## Crystals that contain tin: formation energy and mean nearest-neighbour distance

Below are formation energy and mean nearest-neighbour distance of 20 crystals that contain tin. None of the values is measured. They were computed in the unnamed code with PBE. Mean atomic mass comes from the chemical formula, not from the calculations.

```
crystal,structure,formation energy (eV/atom),mean nearest-neighbour distance (Å),mean atomic mass (u)
HfSn3O8,Pm,-1.885,1.996,55
Si3GeSn2C4,P1,0.351,2.023,44
Sr2TiSnO6,I4/m,-2.659,2.114,44
Al4SnC2,R3m,0.077,2.164,36
SnPbO3,cubic perovskite,-1.318,2.232,75
BaSrHfSnO6,Pmmm,-2.747,2.247,62
ZnSnPF,P4/mmm,-0.675,2.381,59
AlCu6Sn,Pmm2,-0.078,2.599,66
SiSn,wurtzite,0.164,2.624,73
SiSn3Se8,Pmmm,-0.088,2.627,85
CoAgSn2,Pmn2_1,0.112,2.652,101
Ge4SnTe2S3,I4mm,-0.126,2.655,76
SnBiSbTe4,P2,-0.122,2.969,137
SnPb3TeSe3,Cm,-0.477,2.975,138
CdSnTe3,R3m,-0.169,3.004,123
Sn2Pb2Se3S,I4/mmm,-0.490,3.016,115
Cs2SnI3Br2Cl,Fmm2,-1.233,3.019,107
GeSnTe2,R-3m,-0.175,3.070,112
AlSn,CsCl type,0.194,3.092,73
Mg3Sn,P6_3/mmc,-0.111,3.158,48
```

No clear trend links the formation energy to the mean nearest-neighbour distance here. For formation energy, Si3GeSn2C4 leads with 0.351 eV/atom. BaSrHfSnO6 comes last with −2.747 eV/atom. Mean formation energy: −2.152 eV/atom for the 4 crystals that contain oxygen, −0.178 eV/atom for all others.